For 12 crystals of space group R-3m, the density and volume per atom given here were calculated with PBE, using VASP 6.6.1. While the other quantities are calculated, the mean atomic mass is fixed by the chemical formula.

```
crystal    mean atomic mass (u)  density (g/cm³)  volume per atom (Å³)
Ta3Sb2                    157.3             12.2                 21.49
Tl6AgAu                   191.4             11.3                 28.12
Cu3Ru                      72.9              9.6                 12.62
Cd                        112.4              7.9                 23.64
Y4MgScRh2                  78.8              5.6                 23.38
Ti7CN6                     30.8              5.3                  9.68
NaPd2O3                    47.3              5.2                 15.17
ZrVH4                      24.4              5.1                  7.86
Sc6GaN7                    31.3              4.6                 11.28
Al4Rh                      42.2              4.5                 15.73
AlAs                       51.0              3.5                 24.44
K                          39.1              0.9                 73.81
```

- The density ranges from 0.9 g/cm³ for K to 12.2 g/cm³ for Ta3Sb2.
- A tendency can be seen for the density to be higher in those crystals whose mean atomic mass is higher.
- AlAs and Ti7CN6 illustrate that the relation is not strict: AlAs has the higher mean atomic mass of the two (51.0 u against 30.8 u), yet the lower density (3.5 g/cm³ against 5.3 g/cm³).
- For AlAs, the volume per atom is 24.44 Å³, while for Ti7CN6 it is 9.68 Å³. This difference accounts for the lower density of AlAs, despite its heavier atoms.